The table lists the density and mean nearest-neighbour distance of 11 crystals that contain oxygen, calculated with PET-OMat-S in UPET. The mean atomic mass does not come from the calculations. It follows from the formula.

| crystal | structure | mean atomic mass (u) | density (g/cm³) | mean nearest-neighbour distance (Å) |
|---|---|---|---|---|
| Mg3B2O6 | Pnnm | 17.32 | 3.00 | 1.5797 |
| MgV2SiO8 | Amm2 | 23.52 | 3.42 | 1.7303 |
| TiGeO4 | P6_3mc | 30.75 | 2.21 | 1.7601 |
| FeI3O9 | P6_3 | 44.66 | 4.73 | 1.8495 |
| Ti2MnZnO6 | R3 | 31.20 | 4.72 | 1.9280 |
| ZrTi2GeO8 | Cm | 32.30 | 4.36 | 1.9406 |
| Li2CoRhO4 | C2/m | 29.96 | 5.58 | 2.0055 |
| ZrHf2GeO8 | Cmmm | 54.07 | 7.46 | 2.0058 |
| ScAuO2 | P6_3/mmc | 68.48 | 8.01 | 2.0807 |
| Cd3FeO4 | Fmmm | 57.13 | 6.06 | 2.1113 |
| La3Ti2N3O4 | I-4m2 | 51.54 | 6.34 | 2.1561 |

La3Ti2N3O4 has the largest mean nearest-neighbour distance in the table, 2.1561 Å, and Mg3B2O6 the smallest, 1.5797 Å. In most pairs of crystals, the one with the larger mean nearest-neighbour distance also has the higher density. ZrTi2GeO8 and FeI3O9 go against this tendency: ZrTi2GeO8 has the larger mean nearest-neighbour distance (1.9406 Å against 1.8495 Å), yet its density is lower (4.36 g/cm³ against 4.73 g/cm³).